Here are 12 crystals of space group Cmmm that contain oxygen with their volume per atom and density. The values were calculated with PBEsol, using VASP 6.6.1. I should add that the mean atomic mass was not calculated in the runs. You get it from the formula alone.

| crystal | volume per atom (Å³) | mean atomic mass (u) | density (g/cm³) |
|---|---|---|---|
| SnSiO4 | 9.94 | 35.13 | 5.87 |
| Si3SnO8 | 8.87 | 27.58 | 5.16 |
| BeCd2O3 | 12.44 | 46.97 | 6.27 |
| SiSn3O8 | 11.01 | 42.68 | 6.44 |
| OF2 | 13.89 | 18.00 | 2.15 |
| Hf3TiO8 | 11.82 | 59.28 | 8.33 |
| TiSi3O8 | 8.47 | 21.68 | 4.25 |
| MgZn3O4 | 9.65 | 35.56 | 6.12 |
| Ti3RuO8 | 10.39 | 31.06 | 4.96 |
| ZnO | 11.93 | 40.69 | 5.66 |
| K4TaNb3O12 | 12.67 | 40.40 | 5.30 |
| Ti3SiO8 | 9.70 | 24.97 | 4.28 |

The mean atomic mass and the density mostly move together in this table, with a higher mean atomic mass usually meaning a higher density. An example that does not fit is ZnO, whose mean atomic mass of 40.69 u is higher than the 35.56 u of MgZn3O4, while its density, at 5.66 g/cm³, is lower than the 6.12 g/cm³ of MgZn3O4.

ZnO has the heavier atoms, yet it is the less dense of the two. That is because its volume per atom is larger: 11.93 Å³ for ZnO compared with 9.65 Å³ for MgZn3O4. Since density is mean atomic mass divided by volume per atom, this is enough to account for it. The density ranges from 2.15 g/cm³ for OF2 up to 8.33 g/cm³ for Hf3TiO8.